### Calculated elastic constant C11, density, elastic constant C13 and Debye temperature for crystals of three elements

The table lists the elastic constant C11, density, elastic constant C13 and Debye temperature of 6 crystals of three elements, all calculated with SevenNet-0 in SevenNet 0.13.0.

```
crystal           C11 (GPa)  density (g/cm³)  C13 (GPa)  elastic Debye temperature (K)
ThNa2F6 (P-62m)        67.0             5.31         28                          275.0
ZnBeS2 (P3m1)         122.5             3.31         44                          422.4
ThSbS (P4/nmm)        125.9             8.32         52                          206.7
Al2CoRh (P4/mmm)      236.1             7.07        168                          392.3
CrFeO3 (R3c)          238.8             4.97        106                          552.3
LuYO3 (P3m1)          249.1             7.78        106                          303.7
```

The density and the Debye temperature mostly move in opposite directions in this table. The tendency fails for Al2CoRh against ThNa2F6: the density of Al2CoRh is higher (7.07 g/cm³ versus 5.31 g/cm³), and still its Debye temperature is higher (392.3 K versus 275.0 K). Of all entries, ThSbS shows the highest density (8.32 g/cm³), while ZnBeS2 shows the lowest density (3.31 g/cm³).